# Films with (110) faces: density of states near the Fermi level and work function

The table below lists the density of states near the Fermi level and work function of 9 films with (110) faces, as calculated with optB86b-vdW in VASP. The geometries were taken from an earlier relaxation with PBEsol.

| crystal | crystal structure | film | DOS within 0.2 eV of the Fermi level (states/eV per atom) | work function (eV) |
|---|---|---|---|---|
| VNi2(110) | Immm | 10.2 Å | 0.9 | 5.06 |
| AlCoCu(110) | half-Heusler | 5.8 Å | 1.2 | 4.87 |
| Re2Si(110) | I4/mmm | 10.3 Å | 0.6 | 4.75 |
| InN(110) | rock salt | 6.6 Å | 0.2 | 4.73 |
| Ti2Ni2GeSn(110) | – | 8 Å, Sn at the surface | 0.7 | 4.70 |
| InPd(110) | CsCl type | 11.5 Å | 0.4 | 4.69 |
| Be5Sn5Bi4Sb6(110) | – | 11 Å, Bi at the surface | 0.1 | 4.39 |
| ZnAlPd(110) | – | 8 Å, Zn at the surface | 0.4 | 4.21 |
| Li2MgTl(110) | Heusler | 9.4 Å | 0.4 | 3.63 |

For most entries, a higher density of states near the Fermi level is accompanied by a larger work function. An exception is found in InPd(110) and InN(110): InPd(110) has the higher density of states near the Fermi level of the two (0.4 states/eV per atom against 0.2 states/eV per atom), yet its work function is smaller than that of InN(110) (4.69 eV against 4.73 eV). Li2MgTl(110) and Be5Sn5Bi4Sb6(110) constitute a further counterexample. The higher density of states near the Fermi level is obtained for Li2MgTl(110), at 0.4 states/eV per atom compared with 0.1 states/eV per atom for Be5Sn5Bi4Sb6(110). Nevertheless, the work function of Li2MgTl(110) (3.63 eV) is smaller than the 4.39 eV calculated for Be5Sn5Bi4Sb6(110). AlCoCu(110) is found to have the highest density of states near the Fermi level in the table (1.2 states/eV per atom), while Be5Sn5Bi4Sb6(110) has the lowest (0.1 states/eV per atom).